## Maximum atomic spin moment and gap between filled and empty levels for a set of point defects in crystals that contain lanthanum

Using HSE06 as implemented in VASP, the maximum atomic spin moment and gap between filled and empty levels of 10 point defects in crystals that contain lanthanum were calculated. The results are shown below. The calculations start from structures that had been relaxed beforehand with PBEsol.

| crystal | crystal structure | defect | max. spin moment of an atom (μB) | gap between filled and empty levels (eV) |
|---|---|---|---|---|
| La3FeO6 | R3 | 16.7% N | 3.42 | 2.388 |
| BaLa2MnS5 | I4/mcm | Lu-doped, cell of 36 atoms | 4.27 | 1.738 |
| La2SO2 | P-3m1 | 25% As, +3% biaxial strain in the (0001) plane | 0.35 | 0.705 |
| KLaTi2O6 | P4/mmm | 16.7% N | 0.61 | 0.000 |
| LaAuO2 | R-3m | 25% Ni | 0.98 | 1.392 |
| LaYAl2O6 | R32 | Hf-doped, cell of 40 atoms | 0.64 | 0.345 |
| CsLaS2 | R-3m | Hf-doped, cell of 28 atoms | 0.31 | 0.000 |
| La3CuGeSe7 | P6_3 | Sb-doped, cell of 24 atoms | 0.31 | 0.000 |
| La2Br3Cl3 | Pm | 8.33% Se | 0.51 | 1.727 |
| LaAlO3 | R-3c | Er-doped, cell of 40 atoms | 2.95 | 4.972 |

The maximum atomic spin moment and the gap between filled and empty levels tend to rise together: a larger maximum atomic spin moment usually comes with a larger gap between filled and empty levels. Not every pair follows the pattern. For Lu-doped BaLa2MnS5 and Er-doped LaAlO3, the maximum atomic spin moments are 4.27 μB and 2.95 μB, so Lu-doped BaLa2MnS5 has the larger maximum atomic spin moment, yet the gaps between filled and empty levels are 1.738 eV and 4.972 eV, and the gap between filled and empty levels of Lu-doped BaLa2MnS5 is the smaller one.